Here we compare net spin moments per atom for 12 crystals that contain chromium. The values come from calculations with PBE+U, run in VASP. The calculations do not give the mean atomic mass. It follows directly from the formula. Keep in mind one limit. These calculations cannot tell whether every crystal here can be made. Some of them exist only on paper.

\begin{tabular}{lrr}
\hline
crystal & mean atomic mass (u) & net moment per atom (μB) \\
\hline
MgTi2CrO6 (P1) & 27 & 0.00 \\
CrAlFeO4 (Imma) & 28 & 0.00 \\
Cr3NiO7 (R-3) & 30 & 0.73 \\
MnCr2NiO6 (R3) & 31 & 1.10 \\
BaTi2Cr2O9 (Pmmn) & 34 & 0.29 \\
Y2TiCrO7 (Cmc2\_1) & 35 & 0.00 \\
Cr2SbO5 (I4\_1/amd) & 38 & 0.85 \\
BaCrOF4 (Fdd2) & 40 & 0.29 \\
Cr3Sn4PbO12 (Im-3) & 52 & 0.20 \\
Cs2Cr2In2O7 (P-31m) & 55 & 0.46 \\
Cs2Rb2Cr2O5 (C2/c) & 56 & 0.00 \\
Cs4CrSbO5 (Cm) & 71 & 0.27 \\
\hline
\end{tabular}

No clear link between mean atomic mass and net spin moment per atom appears here. Of the crystals listed, 3 contain titanium. On average their net spin moment per atom is 0.10 μB, against 0.43 μB for the rest.